# Table of density of states near the Fermi level, lattice parameter a and density for crystals of space group P-62m that contain silicon

Calculations with PBEsol in Quantum ESPRESSO 7.5 give the density of states near the Fermi level, lattice parameter a and density of the 16 crystals of space group P-62m that contain silicon listed below. Unlike the other columns, the mean atomic mass comes from the chemical formula, not from the calculations.

```
crystal      DOS within 0.2 eV of the Fermi level (states/eV per atom)   a (Å)  density (g/cm³)  mean atomic mass (u)
Pt6Si2Pb                                                           0.2  6.9192             16.7                159.32
Pt6Si2Ge                                                           0.2  6.6139             16.4                144.36
Pt2Si                                                              0.2  6.4816             16.2                139.41
Au6Si2C                                                            0.4  7.7804             14.2                138.89
NbReSi                                                             0.7  6.8216             11.6                102.40
TaMnSi                                                             0.6  6.3331             11.0                 87.99
TiIrSi                                                             0.7  6.2622             10.4                 89.39
MnPdSi                                                             0.7  6.1890              7.9                 63.15
ZrRuSi                                                             0.4  6.6429              7.8                 73.46
Ni6Si2B                                                            0.4  6.0754              7.8                 46.57
NbMnSi                                                             0.7  6.3616              7.3                 58.64
NbCrSi                                                             0.5  6.5872              7.0                 57.66
TiPdSi                                                             0.6  6.3861              7.0                 60.79
Ti3Co3Si2Ge                                                        0.7  5.9718              6.5                 49.91
TiCoSi                                                             0.7  5.9528              5.9                 44.96
TiNiSi                                                             0.6  6.0386              5.8                 44.88
```

Of all entries, Pt6Si2Pb shows the highest density and TiNiSi the lowest density. There is a tendency for the density to be higher in crystals whose mean atomic mass is higher. Compare TiPdSi with Ni6Si2B: a higher mean atomic mass for TiPdSi (60.79 u against 46.57 u) comes with a lower density (7.0 g/cm³ against 7.8 g/cm³). For TiPdSi the mean atomic mass is larger than for Ni6Si2B, but the volume per atom is larger still, 14.5 Å³ against 10.0 Å³. Density being mean atomic mass over volume per atom, TiPdSi ends up the less dense crystal.